Computed change in volume per atom and distance to the site's neighbours for a set of hydrogen-doped crystals

Each of the 17 hydrogen-doped crystals in this table has its change in volume per atom and distance to the site's neighbours from an r2SCAN calculation run in VASP 6.6.1.

<table>
<tr><th>crystal</th><th>crystal structure</th><th>defect</th><th>change in volume (%)</th><th>mean distance to neighbours (Å)</th></tr>
<tr><td>BaIF</td><td>P4/nmm</td><td>H-doped, cell of 24 atoms</td><td>-0.03</td><td>2.714</td></tr>
<tr><td>SrO</td><td>rock salt</td><td>H-doped, cell of 32 atoms</td><td>0.30</td><td>2.684</td></tr>
<tr><td>Zr2HfCN2</td><td>P3m1</td><td>H-doped, cell of 24 atoms</td><td>0.04</td><td>2.346</td></tr>
<tr><td>Zr2HfN3</td><td>I4/mmm</td><td>H-doped, cell of 30 atoms</td><td>-0.14</td><td>2.275</td></tr>
<tr><td>Mg2ZnO3</td><td>I4/mmm</td><td>H-doped, cell of 30 atoms</td><td>1.52</td><td>2.150</td></tr>
<tr><td>SiC</td><td>wurtzite</td><td>H-doped, cell of 48 atoms</td><td>0.65</td><td>2.096</td></tr>
<tr><td>MgZn2O3</td><td>P3m1</td><td>H-doped, cell of 24 atoms</td><td>2.12</td><td>2.090</td></tr>
<tr><td>Si3C</td><td>R-3m</td><td>H-doped, cell of 32 atoms</td><td>-2.13</td><td>2.079</td></tr>
<tr><td>SrTiO3</td><td>cubic perovskite</td><td>H-doped, cell of 40 atoms</td><td>0.17</td><td>2.020</td></tr>
<tr><td>GeO2</td><td>Pbcn</td><td>H-doped, cell of 24 atoms</td><td>2.38</td><td>1.996</td></tr>
<tr><td>SiO2</td><td>P3_221</td><td>H-doped, cell of 27 atoms</td><td>5.04</td><td>1.963</td></tr>
<tr><td>IrO2</td><td>P4_2/mnm</td><td>H-doped, cell of 24 atoms</td><td>-0.90</td><td>1.915</td></tr>
<tr><td>Sr2TiRuO6</td><td>P4/mmm</td><td>H-doped, cell of 40 atoms</td><td>-0.30</td><td>1.850</td></tr>
<tr><td>CaCrF4</td><td>I4/mcm</td><td>H-doped, cell of 24 atoms</td><td>-0.56</td><td>1.758</td></tr>
<tr><td>Si3Bi2O9</td><td>P6_3/m</td><td>H-doped, cell of 28 atoms</td><td>1.02</td><td>1.702</td></tr>
<tr><td>In2Ge2O7</td><td>C2/m</td><td>H-doped, cell of 33 atoms</td><td>1.19</td><td>1.561</td></tr>
<tr><td>Rb2SiF6</td><td>Fm-3m</td><td>H-doped, cell of 36 atoms</td><td>-0.16</td><td>1.521</td></tr>
</table>

No other crystal in the table reaches the change in volume per atom of H-doped SiO2, 5.04 %, and none falls below that of H-doped Si3C, -2.13 %. In this table, distance to the site's neighbours and change in volume per atom show no clear relation. A close match in distance to the site's neighbours does not guarantee one in change in volume per atom. H-doped MgZn2O3 (2.090 Å) and H-doped Si3C (2.079 Å) show this, with changes in volume per atom of 2.12 % and -2.13 %.